# Crystals of space group P4/mmm: densities

Listed: densities of 9 crystals of space group P4/mmm, computed with PET-OMat-S in UPET. The mean atomic mass is given by the chemical formula alone and was not calculated.

| crystal | density (g/cm³) | mean atomic mass (u) |
|---|---|---|
| ZnTlPt2 | 15.9 | 164.98 |
| SrSn2PbSe6 | 5.6 | 100.61 |
| Fe5Co2NiPt2 | 11.3 | 84.59 |
| Fe5Pt | 10.5 | 79.05 |
| TaAl3Ni2 | 7.7 | 63.21 |
| HfNbO4 | 8.6 | 55.90 |
| RbCu4S3 | 5.0 | 54.48 |
| BaCaTi2O6 | 4.9 | 36.91 |
| SrMgF4 | 3.8 | 31.32 |

The density ranges from 3.8 g/cm³ for SrMgF4 to 15.9 g/cm³ for ZnTlPt2. A tendency is seen: as the mean atomic mass rises, the density mostly rises with it. Against this trend, the density of SrSn2PbSe6 (5.6 g/cm³) is lower than that of Fe5Pt (10.5 g/cm³), even though the mean atomic mass of SrSn2PbSe6 (100.61 u) is higher than that of Fe5Pt (79.05 u). Although the atoms of SrSn2PbSe6 are heavier than those of Fe5Pt, SrSn2PbSe6 is the less dense. The reason is the volume per atom: 29.962 Å³ against 12.468 Å³. Density being mass over volume per atom, the larger volume outweighs the heavier atoms. The mean density is 12.6 g/cm³ for the 3 crystals that contain platinum and 5.9 g/cm³ for all others.